# Calculated maximum gap near the Fermi level, substitution energy and change in volume per atom for calcium-doped crystals

Listed are 11 calcium-doped crystals with their maximum gap near the Fermi level, substitution energy and change in volume per atom, all calculated with PBEsol as implemented in the unnamed plane-wave code.

```json
[
  {"crystal": "SrCl2", "crystal structure": "fluorite", "defect": "Ca-doped, cell of 48 atoms", "max. gap near the Fermi level (eV)": 5.200, "substitution energy (eV)": 0.47, "change in volume (%)": -0.71},
  {"crystal": "LaAlO3", "crystal structure": "R-3c", "defect": "Ca-doped, cell of 40 atoms", "max. gap near the Fermi level (eV)": 4.102, "substitution energy (eV)": 3.49, "change in volume (%)": -0.58},
  {"crystal": "MgO2", "crystal structure": "Pa-3", "defect": "Ca-doped, cell of 48 atoms", "max. gap near the Fermi level (eV)": 3.895, "substitution energy (eV)": -0.32, "change in volume (%)": 2.14},
  {"crystal": "Sr3V2O8", "crystal structure": "R-3m", "defect": "Ca-doped, cell of 52 atoms", "max. gap near the Fermi level (eV)": 3.640, "substitution energy (eV)": 0.37, "change in volume (%)": -0.55},
  {"crystal": "SrSiO3", "crystal structure": "cubic perovskite", "defect": "Ca-doped, cell of 40 atoms", "max. gap near the Fermi level (eV)": 3.081, "substitution energy (eV)": -0.28, "change in volume (%)": -0.80},
  {"crystal": "SrLu2O4", "crystal structure": "Cmcm", "defect": "Ca-doped, cell of 28 atoms", "max. gap near the Fermi level (eV)": 2.849, "substitution energy (eV)": -0.15, "change in volume (%)": -1.25},
  {"crystal": "BaO", "crystal structure": "NiAs type", "defect": "Ca-doped, cell of 36 atoms", "max. gap near the Fermi level (eV)": 2.458, "substitution energy (eV)": -0.12, "change in volume (%)": -1.70},
  {"crystal": "Ga2O3", "crystal structure": "C2/m", "defect": "Ca-doped, cell of 30 atoms", "max. gap near the Fermi level (eV)": 2.217, "substitution energy (eV)": 0.89, "change in volume (%)": 4.02},
  {"crystal": "CdS", "crystal structure": "zinc blende", "defect": "Ca-doped, cell of 32 atoms", "max. gap near the Fermi level (eV)": 1.168, "substitution energy (eV)": -2.40, "change in volume (%)": 1.27},
  {"crystal": "Na2Ge3P3", "crystal structure": "C2/m", "defect": "Ca-doped, cell of 32 atoms", "max. gap near the Fermi level (eV)": 0.880, "substitution energy (eV)": -0.47, "change in volume (%)": -0.58},
  {"crystal": "MgSnAsP", "crystal structure": "I2_12_12_1", "defect": "Ca-doped, cell of 40 atoms", "max. gap near the Fermi level (eV)": 0.874, "substitution energy (eV)": -0.39, "change in volume (%)": 1.40}
]
```

The change in volume per atom ranges from -1.70 % for Ca-doped BaO to 4.02 % for Ca-doped Ga2O3. The change in volume per atom and the maximum gap near the Fermi level show no clear relation in this table. For the 4 crystals that contain strontium, the mean change in volume per atom comes to -0.83 %, while the other crystals give 0.85 %. The energies refer to neutral defects and to atoms taken from or returned to the pure elements.